A survey of band gaps in crystals of four elements

Here we compare 6 crystals of four elements in terms of their band gaps. The values were computed with HSE06@PBE, using GPAW 26.7.0. The geometries used here come from an earlier relaxation with PBEsol. It should be kept in mind that the mean atomic mass follows from the formula alone and is not a computed result.

\begin{tabular}{lrrr}
\hline
crystal & structure & mean atomic mass (u) & band gap (eV) \\
\hline
SrZnNF & P4/nmm & 47 & 2.549 \\
MgZnCd4O6 & Cm & 53 & 1.753 \\
ZrSnPb2O6 & Cm & 72 & 3.675 \\
Be2HgSeS2 & Imm2 & 60 & 2.111 \\
Na2Li2SeO & R3m & 26 & 2.588 \\
Zr2GeSnO8 & Pmm2 & 42 & 2.282 \\
\hline
\end{tabular}

In this set, no crystal exceeds ZrSnPb2O6 in band gap (3.675 eV), and none falls below MgZnCd4O6 (1.753 eV). In this table, the band gap and the mean atomic mass show no clear relation to each other. SrZnNF and Na2Li2SeO have almost equal band gap, 2.549 eV and 2.588 eV, yet their mean atomic mass is quite different: 47 u for the first and 26 u for the second.